# Table of computed transverse speed of sound and entropy at 298 K for crystals of space group P-43m

This table collects the calculated transverse speed of sound and entropy at 298 K of 14 crystals of space group P-43m. UPET 0.3.1 serves for all calculations, which use PET-OMAD-S.

```
crystal	transverse speed of sound (km/s)	entropy at 298 K (J/(K·mol of atoms))
K7NaSe4	1.79	45
Ge5Sn3	2.14	39
In3BAs4	2.37	35
Ga4As3P	2.77	32
Ga3BAs4	2.81	30
Ga4SbN3	3.07	25
Al3BAs4	3.26	26
Be4Se3S	3.72	20
GaB3As4	3.79	21
Ge5C3	3.88	20
Li4Al4Si3Ge	4.57	22
GaB3P4	5.25	15
B4AsN3	6.91	8
SiC7	9.51	5
```

The table spans transverse speed of sound values between 1.79 km/s, for K7NaSe4, and 9.51 km/s, for SiC7. The entropy at 298 K and the transverse speed of sound run in opposite directions: where the entropy at 298 K is higher, the transverse speed of sound is usually lower. Compared with Be4Se3S, Li4Al4Si3Ge has a higher entropy at 298 K (22 J/(K·mol of atoms) against 20 J/(K·mol of atoms)), yet a higher transverse speed of sound (4.57 km/s against 3.72 km/s), contrary to the trend. Along the series Al3BAs4 3.26 km/s, Ga3BAs4 2.81 km/s, In3BAs4 2.37 km/s, only one element changes, moving down a group, and the transverse speed of sound falls at each step.